The following table lists 17 point defects in crystals that contain silicon together with their substitution energy, change in volume per atom and maximum gap near the Fermi level, values that were obtained from HSE06 calculations carried out in the unnamed plane-wave code.

| crystal | crystal structure | defect | substitution energy (eV) | change in volume (%) | max. gap near the Fermi level (eV) |
|---|---|---|---|---|---|
| ZnAg2SiS4 | Pc | O-doped, cell of 32 atoms | -1.59 | -1.32 | 2.9 |
| CuAgHgSiSe4 | I-4 | Zn-doped, cell of 32 atoms | -0.82 | -1.39 | 1.0 |
| CdSiP2 | I-42d | Mn-doped, cell of 40 atoms | -0.49 | -0.51 | 1.9 |
| ZnCdSi2P4 | I-4 | Hg-doped, cell of 40 atoms | 0.52 | -0.09 | 2.1 |
| ZnCdSi2As4 | I-4 | Hg-doped, cell of 64 atoms | 0.81 | 0.64 | 1.6 |
| CdCu2SiS4 | Pmn2_1 | Ge-doped, cell of 32 atoms | 0.99 | 0.87 | 2.2 |
| TiFe4Si3 | P4/mmm | Ge-doped, cell of 32 atoms | 1.37 | 0.79 | 1.1 |
| SrSiO3 | cubic perovskite | Ba-doped, cell of 40 atoms | 1.45 | 1.36 | 4.6 |
| Ni2SiO4 | spinel | Cu-doped, cell of 28 atoms | 2.10 | 0.27 | 2.8 |
| SiC | P6_3mc | Nb-doped, cell of 32 atoms | 3.63 | 2.68 | 2.4 |
| Y2Si2O7 | P2_1/m | S-doped, cell of 44 atoms | 3.78 | 2.17 | 6.3 |
| SiN2 | Pa-3 | Sn-doped, cell of 48 atoms | 5.13 | 2.92 | 6.3 |
| In2Si2O7 | Fd-3m | Ga-doped, cell of 44 atoms | 5.31 | 2.16 | 3.1 |
| Mg2SiO4 | P-3m1 | Ga-doped, cell of 42 atoms | 6.37 | 1.24 | 5.4 |
| ZrSiO4 | I4_1/amd | Se-doped, cell of 48 atoms | 6.89 | 3.32 | 4.5 |
| Si3N4 | P6_3/m | Pd-doped, cell of 42 atoms | 9.17 | 1.51 | 2.9 |
| Si2N2O | Cmc2_1 | Au-doped, cell of 40 atoms | 11.01 | 1.27 | 3.6 |

- S-doped Y2Si2O7 and Ga-doped In2Si2O7 share almost the same change in volume per atom (2.17 % as against 2.16 %), and yet the maximum gap near the Fermi level of S-doped Y2Si2O7, 6.3 eV, stands clearly apart from the 3.1 eV of Ga-doped In2Si2O7.
- In most cases, a crystal whose change in volume per atom is larger than that of another also has the larger maximum gap near the Fermi level of the two, though some pairs depart from this pattern.
- The comparison between Nb-doped SiC and Ga-doped Mg2SiO4 does not fit this picture. The change in volume per atom of Nb-doped SiC is 2.68 %, larger than the 1.24 % of Ga-doped Mg2SiO4, but the maximum gap near the Fermi level of Nb-doped SiC is smaller, at 2.4 eV compared with 5.4 eV.
- A further exception is found for Ge-doped TiFe4Si3 and O-doped ZnAg2SiS4. Of the two, Ge-doped TiFe4Si3 has the larger change in volume per atom (0.79 % against -1.32 %), yet its maximum gap near the Fermi level of 1.1 eV is smaller than the 2.9 eV of O-doped ZnAg2SiS4.
- The 7 crystals that contain oxygen have a mean maximum gap near the Fermi level of 4.3 eV, while the remaining ones have a mean of 2.4 eV.

The defect energies are those of neutral defects, with atoms exchanged with the pure elements.